We run HLE16 calculations in VASP on 14 crystals of four elements and collect their minimum direct gaps in the table below. Before these calculations, we relax the crystal structures with a different method, HSE06. We don't compute the mean atomic mass. It follows directly from the chemical formula.

```
crystal             minimum direct gap (eV)  mean atomic mass (u)
Li6PClO5 (F-43m)                       7.01                 14.47
Li6PBrO5 (F-43m)                       6.82                 17.89
Li6PIO5 (F-43m)                        6.69                 21.50
Zn2SiSnO6 (R3)                         3.68                 37.35
TiZn2SnO6 (R3)                         3.09                 39.33
Ba2TaBiO6 (C2/m)                       3.04                 76.06
BaCaTi2O6 (Pmm2)                       2.41                 36.91
LaAlAg2O4 (C2/m)                       2.24                 55.70
AlGaAsP (Pmm2)                         1.97                 50.65
AlGa2As2P (Imm2)                       1.61                 57.87
LaAlCu2O4 (C2/m)                       1.48                 44.62
GaBAsP (Pmm2)                          1.11                 46.61
CdCu2SiTe4 (I-42m)                     1.04                 97.25
GaInAsP (Pmm2)                         0.73                 72.61
```

Minimum direct gap and mean atomic mass tend to pull in opposite directions here: a larger minimum direct gap usually comes with a lower mean atomic mass. One exception shows up with Ba2TaBiO6 and LaAlCu2O4: Ba2TaBiO6 has the larger minimum direct gap (3.04 eV against 1.48 eV), and still its mean atomic mass is higher, 76.06 u against 44.62 u. We get a mean minimum direct gap of 6.84 eV for the 3 crystals that contain lithium and 2.04 eV for all the others.